## Table of calculated density, net spin moment per atom and density of states near the Fermi level for crystals that contain copper

The following table contains 11 crystals that contain copper. For each, the density, net spin moment per atom and density of states near the Fermi level were computed with PBEsol in VASP 6.6.1.

| crystal | structure | density (g/cm³) | net moment per atom (μB) | DOS within 0.2 eV of the Fermi level (states/eV per atom) |
|---|---|---|---|---|
| Co5Cu3 | Fmm2 | 9.37 | 1.009 | 0.974 |
| Co4Ni3Cu | P-4m2 | 9.41 | 1.001 | 1.115 |
| Ni3Cu | I4/mmm | 9.40 | 0.371 | 1.251 |
| CoCu3 | I4/mmm | 9.31 | 0.340 | 1.202 |
| CoCu2GeS4 | I-42m | 4.60 | 0.335 | 0.500 |
| CoCu3 | P6_3/mmc | 9.30 | 0.327 | 1.129 |
| AlCo2Cu | P4/mmm | 7.82 | 0.305 | 1.229 |
| CoCu5 | C2/m | 9.32 | 0.221 | 0.844 |
| ZnCuO2 | P-4m2 | 5.80 | 0.188 | 0.653 |
| ZnCuF4 | Cmmm | 4.97 | 0.167 | 0.451 |
| CdCuSn2O6 | R3 | 7.00 | 0.100 | 0.343 |

The net spin moment per atom ranges from 0.100 μB for CdCuSn2O6 to 1.009 μB for Co5Cu3. Crystals with a larger net spin moment per atom tend to have a higher density as well, although the relation is not strict.

One departure from the trend concerns CoCu2GeS4 and CoCu5. With a net spin moment per atom of 0.335 μB, CoCu2GeS4 lies above CoCu5 at 0.221 μB, but its density, 4.60 g/cm³, is lower than that of CoCu5, 9.32 g/cm³. Dividing the table into the 7 crystals that contain cobalt and the remainder gives mean net spin moments per atom of 0.505 μB and 0.207 μB, respectively. Although the net spin moment per atom is almost identical for CoCu3 (I4/mmm) (0.340 μB) and CoCu2GeS4 (0.335 μB), the density is 9.31 g/cm³ for the former and 4.60 g/cm³ for the latter.